The table lists the density, formation energy and mean nearest-neighbour distance of 9 crystals that contain niobium. All values were calculated with PBE in the unnamed plane-wave code.

| crystal | structure | density (g/cm³) | formation energy (eV/atom) | mean nearest-neighbour distance (Å) |
|---|---|---|---|---|
| Nb2NiWMo4 | P4/nmm | 10.64 | 0.0783 | 2.72 |
| TaNb3Sb4 | Fdd2 | 9.16 | -0.1135 | 2.80 |
| NbSn2 | Fddd | 8.01 | -0.1348 | 2.90 |
| TaNb6P7 | R-3m | 6.95 | -0.6197 | 2.53 |
| TiNb2Mn3P6 | P-31m | 5.60 | -0.7789 | 2.39 |
| ZrNbWN3 | I4mm | 10.24 | -0.8007 | 2.17 |
| NbTeO | Cmmm | 6.93 | -1.1965 | 2.32 |
| Sr2NbSnO6 | P4/mmm | 5.77 | -2.4621 | 2.21 |
| TiNbV2O8 | C2/m | 4.76 | -2.5695 | 1.96 |

In most cases, a larger mean nearest-neighbour distance comes with a higher formation energy. NbSn2 and Nb2NiWMo4 go against this trend. NbSn2 has the larger mean nearest-neighbour distance of the two, 2.90 Å against 2.72 Å. Yet its formation energy is lower: -0.1348 eV/atom against 0.0783 eV/atom. The lowest formation energy belongs to TiNbV2O8 (-2.5695 eV/atom). The highest belongs to Nb2NiWMo4 (0.0783 eV/atom).